# Calculated mean nearest-neighbour distance and maximum zone-centre phonon frequency without LO shift of crystals of two elements

The 12 crystals of two elements in the table below were treated with PBEsol in VASP, and their calculated mean nearest-neighbour distance and maximum zone-centre phonon frequency without LO shift are listed.

```
crystal,structure,mean nearest-neighbour distance (Å),"max. phonon at Γ, no LO shift (cm⁻¹)"
ZnO,P6_3mc,1.9736,541
ScRh,CsCl type,2.7604,198
NaMg,Pmmn,3.2626,202
MgTe,rock salt,2.9534,158
La2O3,P6/mmm,2.4390,567
AlPt,WC type,2.6047,322
V2Sn,I4/mmm,2.6194,276
NaAs3,R-3m,2.4437,342
RuMo2,I4/mmm,2.7009,249
RuTe2,Pnnm,2.6113,243
TiSi,P4/nmm,2.6807,284
Na3Cd,Fm-3m,3.3289,145
```

At 567 cm⁻¹, the maximum zone-centre phonon frequency without LO shift of La2O3 is the highest in the set. The lowest value, 145 cm⁻¹, belongs to Na3Cd. In general, the mean nearest-neighbour distance tends to be smaller where the maximum zone-centre phonon frequency without LO shift is higher. The comparison of TiSi with RuTe2 runs counter to this trend. Although TiSi has the higher maximum zone-centre phonon frequency without LO shift of the two (284 cm⁻¹ against 243 cm⁻¹), its mean nearest-neighbour distance is larger (2.6807 Å against 2.6113 Å).